## Results for crystals that contain gallium: Debye temperature, shear modulus and maximum zone-centre phonon frequency without LO shift

We calculate Debye temperature, shear modulus and maximum zone-centre phonon frequency without LO shift for 8 crystals that contain gallium with PET-OMAD-S, running UPET, and list the results below. We take the mean atomic mass from the formula, not from the calculations.

| crystal | mean atomic mass (u) | elastic Debye temperature (K) | shear modulus (GPa) | max. phonon at Γ, no LO shift (cm⁻¹) |
|---|---|---|---|---|
| Al5GaN6 (P4/mmm) | 24.06 | 1052.3 | 201 | 815.45 |
| YSc6GaN8 (C2) | 33.78 | 763.5 | 134 | 670.67 |
| Ga7BN8 (Pm) | 38.18 | 656.9 | 114 | 774.04 |
| Ga3In2N5 (R3m) | 50.88 | 468.1 | 71 | 686.82 |
| TiGaNi2 (Heusler) | 58.74 | 365.7 | 50 | 249.70 |
| Ga3Pt2 (P-3m1) | 119.87 | 251.9 | 44 | 215.38 |
| LiGaTe2 (R-3m) | 82.97 | 211.6 | 20 | 275.99 |
| GaHgSbTe (R3m) | 129.92 | 172.9 | 18 | 203.50 |

The maximum zone-centre phonon frequency without LO shift spans from 203.50 cm⁻¹ for GaHgSbTe to 815.45 cm⁻¹ for Al5GaN6. We see a general tendency for a higher maximum zone-centre phonon frequency without LO shift to go with a lower mean atomic mass.

Ga7BN8 and YSc6GaN8 do not fit the tendency. With the higher maximum zone-centre phonon frequency without LO shift (774.04 cm⁻¹ against 670.67 cm⁻¹), Ga7BN8 still has the higher mean atomic mass (38.18 u against 33.78 u). For the 4 entries that contain nitrogen, the mean maximum zone-centre phonon frequency without LO shift comes to 736.75 cm⁻¹. The other entries give 236.14 cm⁻¹.